What you see in the table are the lattice parameter a and density of 8 crystals of space group P-6m2, calculated with r2SCAN+rVV10 using the unnamed code.

| crystal | a (Å) | density (g/cm³) |
|---|---|---|
| BN | 2.5002 | 2.340 |
| AlB2N3 | 2.7148 | 2.392 |
| ScB2N3 | 2.6882 | 3.021 |
| InB2N3 | 2.6004 | 4.313 |
| ZnSi4PbN2 | 2.9405 | 5.269 |
| ZnGe4PbN2 | 3.0748 | 6.973 |
| Ti4ZnPbN2 | 3.0875 | 7.353 |
| ZnSn4PbN2 | 3.3223 | 7.885 |

If you scan the lattice parameter a column, the top value belongs to ZnSn4PbN2 with 3.3223 Å and the bottom value to BN with 2.5002 Å. If you sort by lattice parameter a, the density tends to climb along with it. It is a tendency, not a strict rule. Not every pair fits. For AlB2N3 the lattice parameter a is 2.7148 Å and for InB2N3 it is 2.6004 Å, so AlB2N3 is ahead there. Its density, however, is lower: 2.392 g/cm³ for AlB2N3, 4.313 g/cm³ for InB2N3. The 4 crystals that contain lead have a mean lattice parameter a of 3.1063 Å. For the rest, the mean is 2.6259 Å. In the series ZnSi4PbN2 2.9405 Å, ZnGe4PbN2 3.0748 Å, ZnSn4PbN2 3.3223 Å we swap one element for the next one down its group, and each swap raises the lattice parameter a.